**Calculated minimum direct gap and in-plane Young's modulus for sheets that contain magnesium**

The numbers below are calculated, not measured. They give minimum direct gap and in-plane Young's modulus for 7 sheets that contain magnesium, from PBEsol runs in VASP 6.6.1.

| crystal | minimum direct gap (eV) | in-plane Young's modulus (N/m) |
|---|---|---|
| MgAl2Se4 | 1.278 | 92 |
| MgTiO3 | 3.518 | 104 |
| MgIn2Se4 | 0.752 | 68 |
| Mg2Br3Cl | 3.456 | 28 |
| MgI2 | 4.064 | 29 |
| Mg2IBr3 | 3.407 | 26 |
| MgAl2S4 | 2.173 | 109 |

There is no clear trend between in-plane Young's modulus and minimum direct gap in these crystals. Of all these crystals, MgAl2S4 has the highest in-plane Young's modulus and Mg2IBr3 the lowest. The values are 109 N/m and 26 N/m.